# Calculated volume per atom, formation energy and lattice parameter c of crystals of space group R3c

Calculations with LDA in the unnamed code supply the volume per atom, formation energy and lattice parameter c of the 9 crystals of space group R3c gathered in the following table.

| crystal | volume per atom (Å³) | formation energy (eV/atom) | c (Å) |
|---|---|---|---|
| YTiO3 | 11.356 | −3.5581 | 13.547 |
| TiInO3 | 10.974 | −2.4799 | 13.008 |
| AlInO3 | 9.903 | −2.6023 | 13.191 |
| TiGaO3 | 9.876 | −2.5964 | 13.477 |
| TiVO3 | 9.528 | −2.9624 | 13.885 |
| ScAlO3 | 9.445 | −3.6309 | 12.989 |
| TiAlO3 | 9.198 | −3.2085 | 13.200 |
| VAlO3 | 8.974 | −2.8883 | 13.200 |
| AlGaO3 | 8.838 | −2.8027 | 13.069 |

Within this set, knowing the volume per atom gives no clear indication of the formation energy. Between ScAlO3 and TiInO3 lies the full spread in formation energy, from −3.6309 eV/atom to −2.4799 eV/atom.